## Data set of single layers with work function and mean nearest-neighbour distance

The data set covers 10 single layers. For each of them it gives the work function and mean nearest-neighbour distance, calculated with PBE using GPAW.

| crystal | work function (eV) | mean nearest-neighbour distance (Å) |
|---|---|---|
| HfWS4 | 6.02 | 2.4592 |
| NbSO | 5.98 | 2.2230 |
| TiNbWS6 | 5.97 | 2.4399 |
| TaNb2MoSe4S4 | 5.68 | 2.4888 |
| TaSn2Se5S | 5.62 | 2.5925 |
| VAlSe4 | 5.52 | 2.5044 |
| GeSn2Te2Se4 | 5.25 | 2.7241 |
| Hf6Ta2TeSe14S | 4.95 | 2.6296 |
| Ge | 4.69 | 2.3724 |
| Y2C2IBr | 4.43 | 2.2189 |

At the top end of the work function range stands HfWS4 with 6.02 eV. The bottom end is Y2C2IBr with 4.43 eV. Knowing the mean nearest-neighbour distance of a crystal here says little about its work function. For NbSO the mean nearest-neighbour distance is 2.2230 Å, for Y2C2IBr it is 2.2189 Å, almost the same. The work function differs clearly, with 5.98 eV for NbSO and 4.43 eV for Y2C2IBr. A mean work function of 5.70 eV is found for the 6 crystals that contain sulfur, and one of 4.97 eV for all others.